# Results on band gap, density and mean nearest-neighbour distance for crystals of space group I4/mmm that contain bromine

The following table gives calculated values for 14 crystals of space group I4/mmm that contain bromine. The band gap, density and mean nearest-neighbour distance were computed with PBE, and all runs were performed with Quantum ESPRESSO 7.5.

\begin{tabular}{lrrr}
\hline
crystal & band gap (eV) & density (g/cm³) & mean nearest-neighbour distance (Å) \\
\hline
Hg4CBr4 & 0.00 & 8.92 & 2.73 \\
Cd4CBr4 & 0.00 & 6.41 & 2.69 \\
Sr2CuBr2O2 & 0.00 & 4.67 & 2.51 \\
Zn4CBr4 & 0.00 & 5.83 & 2.51 \\
Cu3Br4F2 & 0.00 & 4.32 & 2.20 \\
Cs2InBiBr4Cl2 & 0.95 & 3.95 & 3.10 \\
Mg3Br4F2 & 3.32 & 3.03 & 2.28 \\
Na4LiBr5 & 4.05 & 3.14 & 2.90 \\
Ca3Br4F2 & 4.05 & 2.54 & 2.52 \\
Na5Br4Cl & 4.16 & 2.92 & 2.94 \\
K5Br4Cl & 4.40 & 2.52 & 3.27 \\
Cs3RbBr2Cl2 & 4.43 & 3.25 & 3.53 \\
Na4BrCl3 & 4.67 & 2.37 & 2.86 \\
Li5Br4Cl & 5.05 & 3.20 & 2.64 \\
\hline
\end{tabular}

In general, the higher the density, the smaller the band gap, with some exceptions. Li5Br4Cl and Ca3Br4F2 form an exception: the higher density belongs to Li5Br4Cl (3.20 g/cm³, compared with 2.54 g/cm³), whereas its band gap (5.05 eV) is larger than that of Ca3Br4F2 (4.05 eV). For the 3 entries that contain carbon, the mean band gap amounts to 0.00 eV, as against 3.19 eV for the remainder.

Band gaps calculated with PBE are usually smaller than measured ones.